Computed elastic constant C13, volume per atom and elastic constant C11 for a set of crystals that contain titanium

Calculations with PBEsol in the unnamed code gave the elastic constant C13, volume per atom and elastic constant C11 of the 18 crystals that contain titanium shown below.

| crystal | structure | C13 (GPa) | volume per atom (Å³) | C11 (GPa) |
|---|---|---|---|---|
| TiNbAl2 | I-4m2 | 71 | 16.2 | 193.06 |
| Ti4Al3 | P6_3/m | 78 | 16.0 | 207.81 |
| Mg2ZrTiO6 | P4/mmm | 91 | 12.2 | 281.61 |
| TiAlMo2 | P4/mmm | 103 | 15.4 | 242.56 |
| Ba2Ti3PbO9 | P-3m1 | 105 | 12.4 | 335.40 |
| Ca2TiFeO6 | P4/mmm | 105 | 10.8 | 331.33 |
| Zr3Ti3SiGe2 | P-62m | 106 | 17.5 | 257.94 |
| TiTaAlRh | P4mm | 120 | 15.5 | 339.36 |
| TiFePb2O6 | P4/mmm | 122 | 11.6 | 266.36 |
| Ti3NbN4 | P4/mmm | 123 | 9.6 | 536.91 |
| ZrTiNb2N4 | P4mm | 127 | 10.6 | 534.72 |
| Ti3Nb3SiGe2 | P-62m | 129 | 15.9 | 289.45 |
| TiV2C2 | R-3m | 131 | 10.4 | 459.60 |
| TiNbSi | P-62m | 131 | 15.5 | 303.24 |
| TiTaSi2 | R-3m | 132 | 16.2 | 211.38 |
| Zr2TiNbN4 | P4/mmm | 132 | 10.9 | 601.79 |
| Ti3VCN3 | P4mm | 135 | 9.2 | 547.96 |
| ZrTiMo2N4 | P3m1 | 174 | 10.2 | 540.11 |

Where the elastic constant C11 is higher, the volume per atom is mostly smaller. The trend does not hold for TiTaAlRh against TiFePb2O6. Although TiTaAlRh has a higher elastic constant C11, 339.36 GPa compared with 266.36 GPa, its volume per atom of 15.5 Å³ is larger than the 11.6 Å³ of TiFePb2O6. For the 5 entries that contain nitrogen, the mean volume per atom comes to 10.1 Å³. For the rest it is 14.3 Å³.